# Table of band gaps for crystals of two elements

This table lists the band gaps of 11 crystals of two elements, which I calculated with HSE03 in the unnamed code. The geometries were relaxed with PBEsol in a separate step before I ran these calculations. Unlike the other columns, the mean atomic mass needs no calculation beyond the formula.

| crystal | structure | mean atomic mass (u) | band gap (eV) |
|---|---|---|---|
| InAu3 | Pmmn | 176.4 | 0.00 |
| GaSb | zinc blende | 95.7 | 0.70 |
| NiTe | NiAs type | 93.1 | 0.00 |
| FeSe2 | Pnnm | 71.3 | 1.43 |
| NiSe | NiAs type | 68.8 | 0.00 |
| Ta2O5 | Cmmm | 63.1 | 3.39 |
| NiS | NiAs type | 45.4 | 0.00 |
| ZnO | wurtzite | 40.7 | 2.31 |
| NiO | R-3m | 37.3 | 4.37 |
| TiO2 | P3_221 | 26.6 | 4.83 |
| SiO2 | rutile | 20.0 | 7.22 |

The mean band gap comes to 4.42 eV over the 5 crystals that contain oxygen, and to 0.35 eV over all others. I see a tendency for crystals with a higher mean atomic mass to have a smaller band gap, with some exceptions. Compare FeSe2 with NiS. With 71.3 u against 45.4 u, FeSe2 has a higher mean atomic mass, yet its band gap of 1.43 eV is larger than the 0.00 eV of NiS.